### Crystals that contain aluminium: density and volume per atom

We calculated the density and volume per atom of 8 crystals that contain aluminium with PBEsol. The calculations used the unnamed code. The table gives the results. Unlike the other columns, the mean atomic mass needs no calculation. The formula gives it.

```
crystal              density (g/cm³)  volume per atom (Å³)  mean atomic mass (u)
Al3GaSe4 (I-42m)                 4.4                  21.9                    58
SrAl2Ag (P4/mmm)                 4.9                  21.3                    62
Ti2TaNbAl4 (I4/mmm)              6.2                  16.1                    60
HfTi3Al2C2 (P3m1)                5.8                  14.3                    50
Al2Ni3Pt3 (Fmmm)                13.2                  12.8                   102
LiAl2Ni (Heusler)                4.0                  12.4                    30
Al4CoNi2Cu (Pmmm)                6.1                  11.9                    43
ScAlB2N4 (P3m1)                  3.5                   9.0                    19
```

The largest volume per atom in the table belongs to Al3GaSe4 (21.9 Å³). The smallest volume per atom belongs to ScAlB2N4 (9.0 Å³). Volume per atom and mean atomic mass mostly rise together. A larger volume per atom usually comes with a higher mean atomic mass. An exception is Al3GaSe4. Its volume per atom of 21.9 Å³ is larger than the 12.8 Å³ of Al2Ni3Pt3. Its mean atomic mass of 58 u is lower than the 102 u of Al2Ni3Pt3.